### Calculated maximum atomic spin moment and work function: films with (001) faces

Here we have 10 films with (001) faces, and for each one the table lists the maximum atomic spin moment and work function, all calculated with PBE in GPAW.

```
crystal        crystal structure                     film  max. spin moment of an atom (μB)  work function (eV)
CePtSi2(001)                Cmcm                    8.5 Å                             0.562                 3.9
Co3Se4(001)                 C2/m                    5.4 Å                             0.644                 5.0
Ti2In5(001)                    –  13 Å, Ti at the surface                             0.798                 3.5
CoCu2(001)                I4/mmm                   16.8 Å                             1.619                 4.2
Co4Ir(001)                  C2/m                   16.1 Å                             1.859                 4.4
Co(001)                    Fd-3m                    6.0 Å                             1.866                 3.4
MnGaGe(001)               P4/nmm                   17.6 Å                             2.227                 4.7
Fe2Ni2Pt(001)                  –  13 Å, Pt at the surface                             2.825                 4.9
Fe2CoNi(001)                Cmcm                    6.2 Å                             2.917                 4.8
CrTe(001)              rock salt                   14.3 Å                             3.552                 4.2
```

Of all the crystals here, CrTe(001) gives the largest maximum atomic spin moment, 3.552 μB, and CePtSi2(001) the smallest maximum atomic spin moment, 0.562 μB. Here the work function doesn't say much about the maximum atomic spin moment, and the two don't line up in any clear way.